**Crystals of four elements: mean nearest-neighbour distance, longitudinal speed of sound and elastic constant C33**

Calculations with PBEsol in the unnamed code give the mean nearest-neighbour distance, longitudinal speed of sound and elastic constant C33 of the 9 crystals of four elements listed here.

| crystal | mean nearest-neighbour distance (Å) | longitudinal speed of sound (km/s) | C33 (GPa) |
|---|---|---|---|
| ZnAg2SnS4 (I-42m) | 2.39 | 4.31 | 90.2 |
| Cd2SiSnP4 (I-4) | 2.36 | 5.14 | 97.3 |
| Cu2ZnSnS4 (I-42m) | 2.30 | 5.08 | 105.8 |
| Cd2BiSbO6 (R3) | 2.09 | 4.63 | 131.0 |
| Ba2NbGaO6 (P4/mmm) | 2.13 | 6.57 | 222.9 |
| BaSrTi2O6 (R3m) | 2.06 | 6.29 | 261.9 |
| HfTiNbN3 (P3m1) | 2.17 | 7.43 | 470.3 |
| TaNb3CN3 (P3m1) | 1.99 | 6.18 | 501.2 |
| NbMo3CN3 (P3m1) | 2.17 | 8.87 | 828.6 |

Crystals with a higher elastic constant C33 tend to have a higher longitudinal speed of sound as well. One counterexample is Cd2BiSbO6, whose elastic constant C33 of 131.0 GPa is higher than that of Cd2SiSnP4 (97.3 GPa), although its longitudinal speed of sound, 4.63 km/s, is lower than the 5.14 km/s of Cd2SiSnP4. Of the crystals listed, 3 contain nitrogen. Their mean elastic constant C33 is 600.0 GPa, while that of the others is 151.5 GPa. The highest elastic constant C33 in the table belongs to NbMo3CN3 (828.6 GPa), the lowest to ZnAg2SnS4 (90.2 GPa).

These calculations say nothing about whether each crystal can be made, and some of the crystals exist only on paper.